All entries are calculated values: the surface energy and density of states near the Fermi level of 10 films that contain nickel, computed with WC using SIESTA 5.4.2.

| crystal | crystal structure | film | surface energy (J/m²) | DOS within 0.2 eV of the Fermi level (states/eV per atom) |
|---|---|---|---|---|
| NiRu(11-20) | R-3m | 7.9 Å | 3.13 | 1.8 |
| FeNi(110) | P4/mmm | 5.2 Å | 3.07 | 1.0 |
| Fe3Ni2(10-11) | R-3m | 9.9 Å | 3.03 | 1.2 |
| CoNiSi2(010) | Pmn2_1 | 10.3 Å | 2.98 | 0.7 |
| NiCu(110) | P4/mmm | 3.5 Å | 2.52 | 1.8 |
| CoNi2(0001) | P-3m1 | 12.0 Å | 2.46 | 1.3 |
| ZnNi(110) | P4/mmm | 5.8 Å | 2.26 | 0.5 |
| NiGe(100) | Pnma | 7.9 Å | 2.09 | 0.5 |
| NiPtSi2(100) | Pmn2_1 | 10.6 Å | 1.96 | 0.4 |
| NiTe(10-10) | NiAs type | 13.8 Å | 0.80 | 0.7 |

Density of states near the Fermi level and surface energy are positively correlated in this set: crystals whose density of states near the Fermi level is higher mostly have a higher surface energy. One exception concerns NiCu(110) and FeNi(110). The density of states near the Fermi level is higher for NiCu(110) (1.8 states/eV per atom) than for FeNi(110) (1.0 states/eV per atom), whereas the surface energy is lower for NiCu(110) (2.52 J/m²) than for FeNi(110) (3.07 J/m²). The comparison of CoNi2(0001) with CoNiSi2(010) also departs from the trend. Although the density of states near the Fermi level of CoNi2(0001) is higher (1.3 states/eV per atom compared with 0.7 states/eV per atom), its surface energy of 2.46 J/m² is lower than the 2.98 J/m² found for CoNiSi2(010).